This page collects Fermi velocity, longitudinal speed of sound and Debye temperature for 20 crystals of space group P-3m1. All values come from r2SCAN calculations in the unnamed plane-wave code.

| crystal | mean Fermi velocity (×10⁵ m/s) | longitudinal speed of sound (km/s) | elastic Debye temperature (K) |
|---|---|---|---|
| ZrNbC2 | 5.58 | 8.7 | 756.3 |
| VWC2 | 3.44 | 7.6 | 684.8 |
| TaVC2 | 3.60 | 7.3 | 646.0 |
| KTiS2 | 2.62 | 6.0 | 421.2 |
| TaMo2 | 7.36 | 5.5 | 370.5 |
| Ru2W | 3.99 | 5.5 | 357.3 |
| Nb2Mo | 5.60 | 5.5 | 319.0 |
| Hf2PC | 3.62 | 5.2 | 377.1 |
| AlCu2Pt | 6.38 | 4.9 | 352.8 |
| AlCu2Ag | 8.43 | 4.8 | 328.6 |
| AlAg | 8.71 | 4.5 | 274.9 |
| NiPdSn2 | 7.75 | 4.5 | 276.5 |
| ZnNiSn2 | 9.19 | 4.2 | 279.6 |
| CuPdSn2 | 10.67 | 4.1 | 249.3 |
| PdPtSn2 | 9.24 | 4.0 | 232.5 |
| NiAgSn2 | 8.20 | 4.0 | 257.9 |
| CuAgSn2 | 10.72 | 3.8 | 231.1 |
| CuAuSn2 | 11.83 | 3.6 | 218.3 |
| AgAuSn2 | 10.54 | 3.2 | 172.4 |
| InAg2Au | 11.08 | 3.1 | 142.1 |

The table places CuAuSn2 at one end of the Fermi velocity range, with 11.83 ×10⁵ m/s, and KTiS2 at the other, with 2.62 ×10⁵ m/s. Most crystals that have a higher Debye temperature show a lower Fermi velocity.

One departure is seen for ZrNbC2, whose Debye temperature of 756.3 K is higher than the 421.2 K of KTiS2, while its Fermi velocity of 5.58 ×10⁵ m/s is higher than the 2.62 ×10⁵ m/s of KTiS2. The tendency also fails for ZnNiSn2 and NiAgSn2. ZnNiSn2 reaches a higher Debye temperature than NiAgSn2, 279.6 K against 257.9 K, and still ends up with a higher Fermi velocity: 9.19 ×10⁵ m/s compared with 8.20 ×10⁵ m/s. On average, the Fermi velocity comes to 11.15 ×10⁵ m/s for the 3 crystals that contain gold and to 6.77 ×10⁵ m/s for the rest. The Debye temperature of TaMo2 (370.5 K) is close to that of Hf2PC (377.1 K), while their Fermi velocities differ clearly: 7.36 ×10⁵ m/s against 3.62 ×10⁵ m/s.